# Calculated band gap, formation energy and density of crystals of space group P-4m2

For 7 crystals of space group P-4m2, the band gap, formation energy and density were calculated with r2SCAN, using the unnamed code, and the results are collected in the table. The column of mean atomic mass comes from the formula, not from the calculations.

```
crystal        band gap (eV)  formation energy (eV/atom)  mean atomic mass (u)  density (g/cm³)
GePb2C                 0.000                        0.96                   125             8.29
TiSiC2                 0.820                       −0.19                    25             3.54
Ga2PN                  0.000                       −0.33                    46             4.96
Ni3Cu3Sb2              0.000                        0.02                    76             9.48
Sc2Cu3Ru3C2            0.000                       −0.12                    61             7.82
Al3AgAs2Se2            1.655                       −0.67                    62             4.33
Ti2Al2Cu2PtRh          0.000                       −0.73                    72             8.49
```

No crystal here exceeds Ni3Cu3Sb2 in density, which reaches 9.48 g/cm³, and none falls below TiSiC2, which comes to 3.54 g/cm³. The density and the mean atomic mass move mostly in the same direction: a higher density usually goes with a higher mean atomic mass. Compare Ga2PN with Al3AgAs2Se2: although Ga2PN has the higher density, 4.96 g/cm³ as opposed to 4.33 g/cm³, its mean atomic mass (46 u) is lower than that of Al3AgAs2Se2 (62 u). The lower density of Al3AgAs2Se2 comes from the space its atoms occupy. Its volume per atom is 23.8 Å³, while that of Ga2PN is 15.4 Å³, and this more than makes up for the heavier atoms of Al3AgAs2Se2. If only the 3 crystals that contain copper are taken, the mean density is 8.60 g/cm³. For the crystals that remain it is 5.28 g/cm³.